Computed maximum atomic spin moment and degree of spin polarisation near the Fermi level in crystals of space group I4mm

Calculations with AM05, performed in VASP 6.6.1, provide the maximum atomic spin moment and degree of spin polarisation near the Fermi level of the 8 crystals of space group I4mm gathered in the following table. Before these calculations, the crystal structures had been relaxed with PBEsol. The mean atomic mass simply reflects the formula of each crystal and is not a calculated result.

```
crystal,mean atomic mass (u),max. spin moment of an atom (μB),degree of spin polarisation (%)
ZrTi3CrN5,36,2.35,10.1
Fe2CoNi2,58,2.42,51.7
Fe4Ni3,57,2.53,29.2
HfTi3CrN5,44,2.33,11.7
LuVCd,113,2.38,21.1
Ti3CrMoN5,36,2.21,3.2
CoNi2Mo2,74,1.11,49.6
HfRuPb2O6,79,1.38,70.8
```

On the whole, the degree of spin polarisation near the Fermi level is higher where the mean atomic mass is higher, although the trend is not strict. Not every pair follows this pattern. Although LuVCd has a higher mean atomic mass than Fe2CoNi2, 113 u versus 58 u, its degree of spin polarisation near the Fermi level of 21.1 % is lower than that of Fe2CoNi2, which is 51.7 %.